**Table of minimum direct gap, electron affinity and ionisation energy for films with (101) faces**

The table below lists the minimum direct gap, electron affinity and ionisation energy of 16 films with (101) faces, as I calculated them with PBEsol in the unnamed code.

```json
[
  {"crystal": "MgTaNbO6(101)", "crystal structure": "P-42_1m", "film": "8.4 Å", "minimum direct gap (eV)": 2.891, "electron affinity (eV)": 4.9, "ionisation energy (eV)": 7.728},
  {"crystal": "ZrO2(101)", "crystal structure": "–", "film": "15 Å, O at the surface", "minimum direct gap (eV)": 3.753, "electron affinity (eV)": 3.2, "ionisation energy (eV)": 6.817},
  {"crystal": "HfO2(101)", "crystal structure": "P4_2/nmc", "film": "8.8 Å", "minimum direct gap (eV)": 4.380, "electron affinity (eV)": 2.6, "ionisation energy (eV)": 6.806},
  {"crystal": "ScVO4(101)", "crystal structure": "I4_1/a", "film": "13.2 Å", "minimum direct gap (eV)": 2.523, "electron affinity (eV)": 4.0, "ionisation energy (eV)": 6.544},
  {"crystal": "TeO2(101)", "crystal structure": "P4_12_12", "film": "12.2 Å", "minimum direct gap (eV)": 2.605, "electron affinity (eV)": 3.5, "ionisation energy (eV)": 6.126},
  {"crystal": "BaAlGeF(101)", "crystal structure": "P4/nmm", "film": "3.9 Å", "minimum direct gap (eV)": 0.672, "electron affinity (eV)": 2.7, "ionisation energy (eV)": 3.380},
  {"crystal": "GeO2(101)", "crystal structure": "–", "film": "7 Å, O at the surface", "minimum direct gap (eV)": 2.252, "electron affinity (eV)": 5.1, "ionisation energy (eV)": 7.321},
  {"crystal": "SiO2(101)", "crystal structure": "P4_12_12", "film": "8.2 Å", "minimum direct gap (eV)": 5.323, "electron affinity (eV)": 3.3, "ionisation energy (eV)": 8.577},
  {"crystal": "LaZnPO(101)", "crystal structure": "P4/nmm", "film": "3.6 Å", "minimum direct gap (eV)": 1.789, "electron affinity (eV)": 2.2, "ionisation energy (eV)": 3.977},
  {"crystal": "Ba3Sc2O6(101)", "crystal structure": "I4/mmm", "film": "12.1 Å", "minimum direct gap (eV)": 2.543, "electron affinity (eV)": 1.7, "ionisation energy (eV)": 4.281},
  {"crystal": "BiVO4(101)", "crystal structure": "I4_1/a", "film": "9.3 Å", "minimum direct gap (eV)": 2.504, "electron affinity (eV)": 3.6, "ionisation energy (eV)": 6.075},
  {"crystal": "CaWO4(101)", "crystal structure": "I4_1/a", "film": "9.5 Å", "minimum direct gap (eV)": 4.309, "electron affinity (eV)": 1.8, "ionisation energy (eV)": 6.144},
  {"crystal": "SrB2C2(101)", "crystal structure": "I4/mcm", "film": "8.9 Å", "minimum direct gap (eV)": 0.333, "electron affinity (eV)": 3.3, "ionisation energy (eV)": 3.640},
  {"crystal": "Si2Sn(101)", "crystal structure": "I4_1/amd", "film": "12.0 Å, H-capped", "minimum direct gap (eV)": 0.571, "electron affinity (eV)": 3.8, "ionisation energy (eV)": 4.328},
  {"crystal": "BeO(101)", "crystal structure": "P4_2/mnm", "film": "11.6 Å", "minimum direct gap (eV)": 5.607, "electron affinity (eV)": 1.6, "ionisation energy (eV)": 7.250},
  {"crystal": "CaMoO4(101)", "crystal structure": "I4_1/a", "film": "9.5 Å", "minimum direct gap (eV)": 3.680, "electron affinity (eV)": 2.5, "ionisation energy (eV)": 6.172}
]
```

I find that a higher ionisation energy usually goes with a larger minimum direct gap here. The tendency does not hold for GeO2(101) and CaWO4(101). The ionisation energy of GeO2(101) is higher (7.321 eV against 6.144 eV), but its minimum direct gap (2.252 eV) is smaller than that of CaWO4(101) (4.309 eV). In this table the largest minimum direct gap belongs to BeO(101), with 5.607 eV, and the smallest minimum direct gap to SrB2C2(101), with 0.333 eV.